Below are calculated values of mean nearest-neighbour distance, formation energy and density of states near the Fermi level for 11 crystals that contain nitrogen. The calculations used PBEsol in VASP.

| crystal | structure | mean nearest-neighbour distance (Å) | formation energy (eV/atom) | DOS within 0.2 eV of the Fermi level (states/eV per atom) |
|---|---|---|---|---|
| In3Au3P2N2 | P4mm | 2.3155 | 0.58 | 0.31 |
| Al2GaSb2N | P3m1 | 2.2992 | 0.11 | 0.27 |
| ZrHf3C2N2 | Pm | 2.2712 | -1.55 | 0.25 |
| Au4NCl | I-4m2 | 2.1921 | 0.58 | 0.22 |
| TaNb3C2N2 | Pm | 2.2142 | -0.84 | 0.50 |
| LiAg2BN2 | I4/mmm | 1.9209 | 0.17 | 0.20 |
| TiWN2 | P-3m1 | 2.1375 | -1.12 | 0.21 |
| Ga4SbAsN2 | P3m1 | 2.1837 | -0.12 | 0.22 |
| Y3N2 | R-3m | 2.3693 | -1.49 | 0.65 |
| GaB2AsN4 | Pm | 1.6805 | -0.20 | 0.03 |
| B5Sb2N3 | R3m | 1.8044 | 0.22 | 0.17 |

Of all entries, Y3N2 shows the highest density of states near the Fermi level (0.65 states/eV per atom). The lowest density of states near the Fermi level belongs to GaB2AsN4 (0.03 states/eV per atom). Crystals with a higher density of states near the Fermi level mostly have a larger mean nearest-neighbour distance as well. The tendency has exceptions. Compare TaNb3C2N2 with Al2GaSb2N. The density of states near the Fermi level of TaNb3C2N2 is higher, at 0.50 states/eV per atom versus 0.27 states/eV per atom. Its mean nearest-neighbour distance, at 2.2142 Å versus 2.2992 Å, is smaller all the same. The mean density of states near the Fermi level is 0.13 states/eV per atom for the 3 crystals that contain boron. It is 0.33 states/eV per atom for the remaining ones.